This table holds outward shift of the neighbours and gap between filled and empty levels for 7 sulfur vacancies. The values come from LDA calculations in the unnamed plane-wave code.

| crystal | crystal structure | defect | mean outward shift of neighbours (Å) | gap between filled and empty levels (eV) |
|---|---|---|---|---|
| MgCdS2 | P3m1 | S vacancy (next to 1 Cd and 3 Mg), cell of 35 atoms | -0.25 | 1.9 |
| InPS4 | I-4 | S vacancy, cell of 29 atoms | -0.26 | 1.9 |
| Cd2HgSeS2 | Cm | S vacancy (next to 3 Cd and 1 Hg), cell of 35 atoms | -0.35 | 1.0 |
| CaSeS | Cc | S vacancy, cell of 23 atoms | -0.64 | 0.7 |
| PbS | – | S vacancy, sheet, cell of 35 atoms | -0.15 | 0.6 |
| GeSnSeS3 | C2/m | S vacancy (next to 2 Ge and 1 Sn), cell of 23 atoms | 0.10 | 0.3 |
| Cd7Te2S5 | R3m | S vacancy (site 2 of 5), cell of 41 atoms | -0.38 | 0.0 |

The outward shift of the neighbours ranges from -0.64 Å for the S vacancy in CaSeS to 0.10 Å for the S vacancy in GeSnSeS3. Knowing the gap between filled and empty levels of a crystal in this table says little about its outward shift of the neighbours.